I used VASP with PBE to calculate the maximum atomic spin moment and density of states near the Fermi level of the 8 crystals of space group Fmm2 in this table.

| crystal | max. spin moment of an atom (μB) | DOS within 0.2 eV of the Fermi level (states/eV per atom) |
|---|---|---|
| NiAgRu | 0.74 | 1.5 |
| NiCuIr | 0.53 | 1.3 |
| Mn3CoB2 | 1.32 | 1.1 |
| FeCoNi2B2 | 2.09 | 0.9 |
| FeNi3B2 | 1.88 | 0.8 |
| Fe2NiPtB2 | 2.15 | 0.7 |
| Fe2NiPdB2 | 2.12 | 0.7 |
| MnFe2NiB2 | 2.27 | 0.6 |

Sorting by density of states near the Fermi level roughly reverses the order by maximum atomic spin moment, since higher densities of states near the Fermi level tend to come with smaller maximum atomic spin moments. One pair that does not fit is NiAgRu (density of states near the Fermi level 1.5 states/eV per atom, maximum atomic spin moment 0.74 μB) and NiCuIr (density of states near the Fermi level 1.3 states/eV per atom, maximum atomic spin moment 0.53 μB). The density of states near the Fermi level of NiAgRu is higher, and still its maximum atomic spin moment is larger.

Averaged over the 5 crystals that contain iron, the maximum atomic spin moment is 2.10 μB. For the rest it is 0.86 μB. I get the largest maximum atomic spin moment for MnFe2NiB2, at 2.27 μB, and the smallest maximum atomic spin moment for NiCuIr, at 0.53 μB.